For 9 crystals of space group Pm-3m we tabulate the longitudinal speed of sound, density of states near the Fermi level, formation energy and elastic constant C11. These are computed results, obtained with PBEsol using Quantum ESPRESSO.

| crystal | longitudinal speed of sound (km/s) | DOS within 0.2 eV of the Fermi level (states/eV per atom) | formation energy (eV/atom) | C11 (GPa) |
|---|---|---|---|---|
| Ti4C3N | 10.4 | 0.221 | −1.2166 | 586 |
| Zr4CN3 | 8.2 | 0.298 | −1.7418 | 570 |
| Zr3TaC4 | 7.8 | 0.205 | −0.8949 | 555 |
| ZnNi3C | 6.2 | 0.800 | −0.0889 | 403 |
| Ti3AlC | 8.5 | 0.573 | −0.6482 | 348 |
| Ti3PbB | 5.7 | 0.742 | −0.3856 | 284 |
| Ta3AlC | 4.4 | 1.322 | −0.1392 | 255 |
| La3InC | 4.1 | 0.739 | −0.3159 | 112 |
| La3ScN | 4.2 | 1.065 | −0.5380 | 106 |

There is a tendency, rather than a strict rule, for a higher longitudinal speed of sound to accompany a higher elastic constant C11. Compare Ti3AlC with Zr3TaC4. The longitudinal speed of sound is 8.5 km/s for Ti3AlC and 7.8 km/s for Zr3TaC4, so Ti3AlC has the higher longitudinal speed of sound, but its elastic constant C11 is lower: 348 GPa against 555 GPa. The elastic constant C11 ranges from 106 GPa for La3ScN up to 586 GPa for Ti4C3N.